Calculations with Stillinger-Weber in LAMMPS gave the volume per atom, lattice parameter b and density of the 14 crystals of space group Amm2 that contain sulfur in this table.

\begin{tabular}{lrrr}
\hline
crystal & volume per atom (Å³) & b (Å) & density (g/cm³) \\
\hline
Zn4SeS3 & 20.8 & 7.785 & 4.365 \\
Zn3HgSe2S2 & 22.7 & 7.964 & 5.663 \\
Zn2Cd2SeS3 & 23.0 & 8.079 & 4.788 \\
ZnCd3S4 & 23.5 & 8.103 & 4.686 \\
ZnCd2HgS4 & 23.6 & 8.135 & 5.444 \\
Zn3CdTe2S2 & 25.3 & 8.272 & 5.159 \\
Cd4SeS3 & 25.5 & 8.328 & 5.081 \\
ZnCd3Se3S & 25.6 & 8.345 & 5.446 \\
Zn3CdTe2SeS & 26.1 & 8.341 & 5.370 \\
Cd4TeS3 & 26.9 & 8.483 & 5.191 \\
Zn2Cd2Te2SeS & 27.2 & 8.521 & 5.510 \\
CdHg3TeSeS2 & 27.8 & 8.504 & 7.350 \\
ZnCd3Te3S & 29.9 & 8.784 & 5.674 \\
Hg8Te6SeS & 31.8 & 8.961 & 8.107 \\
\hline
\end{tabular}

Crystals with a larger volume per atom mostly have a larger lattice parameter b. An exception: Zn3CdTe2SeS has a larger volume per atom than ZnCd3Se3S (26.1 Å³ against 25.6 Å³), and still its lattice parameter b of 8.341 Å is smaller than that of ZnCd3Se3S, 8.345 Å.

At 8.961 Å, the lattice parameter b of Hg8Te6SeS is the largest. At 7.785 Å, that of Zn4SeS3 is the smallest. The 7 crystals that contain tellurium have a mean lattice parameter b of 8.552 Å, the others one of 8.106 Å.